**Table of band gaps for crystals that contain beryllium**

We calculate the band gaps of 8 crystals that contain beryllium with HSE06@PBE, using GPAW, and collect the results in the table below. We take the structures from an earlier relaxation with LDA. The mean atomic mass is not a calculated result. It follows from the formula.

| crystal | structure | mean atomic mass (u) | band gap (eV) |
|---|---|---|---|
| Be2SiSnN4 | I-4 | 27.61 | 4.5 |
| CaBe3O8 | R-3 | 16.26 | 4.5 |
| Be2SiSnN4 | Aem2 | 27.61 | 4.0 |
| BeGaAgS3 | P-1 | 47.13 | 3.1 |
| Be6TeSe5 | Cm | 48.04 | 3.1 |
| Zn3BeCd4S8 | Pm | 56.95 | 2.7 |
| BeTe | zinc blende | 68.31 | 2.5 |
| CaBe2As2 | P-3m1 | 41.59 | 1.3 |

As a rule, where the mean atomic mass is higher, the band gap is smaller. Compare Be6TeSe5 with CaBe2As2: Be6TeSe5 has the higher mean atomic mass, 48.04 u against 41.59 u, while its band gap of 3.1 eV is larger than the 1.3 eV of CaBe2As2.